**Table of band gaps for crystals that contain selenium**

The band gaps of 13 crystals that contain selenium are given below. These values come from calculations with TASK in GPAW. All crystal structures had been optimized with LDA before the calculations. The calculations do not produce the mean atomic mass. That value is fixed by the composition of each crystal.

| crystal | structure | mean atomic mass (u) | band gap (eV) |
|---|---|---|---|
| Cd6Te3SeS2 | Cm | 100 | 1.9 |
| Mg5Zn3Te2Se6 | P1 | 65 | 3.5 |
| Zn6SeS5 | P3m1 | 53 | 3.5 |
| GeSb2Te3Se | Imm2 | 111 | 0.0 |
| Cd6SeS5 | P3m1 | 76 | 2.3 |
| Mg4TeSe3 | Cm | 58 | 4.4 |
| Hg6SeS5 | P3m1 | 120 | 0.3 |
| Y2CdSe4 | spinel | 87 | 1.7 |
| ZrHf2TiSe8 | P-42m | 94 | 0.8 |
| Sc2GeTe3Se | Imm2 | 89 | 0.5 |
| LiBSe2 | P3m1 | 44 | 0.9 |
| Hg6Te3SeS2 | Cm | 144 | 0.0 |
| GaInSe2 | I4/mcm | 86 | 0.2 |

The mean atomic mass and the band gap are roughly opposed here. A higher mean atomic mass generally comes with a smaller band gap. Cd6Te3SeS2 and GaInSe2 run against this tendency. Although Cd6Te3SeS2 has the higher mean atomic mass (100 u, compared with 86 u for GaInSe2), its band gap of 1.9 eV is larger than the 0.2 eV of GaInSe2. Take Zn6SeS5 3.5 eV, Cd6SeS5 2.3 eV, Hg6SeS5 0.3 eV. From one member to the next, a single element is replaced by the one below it in its group. Each step decreases the band gap.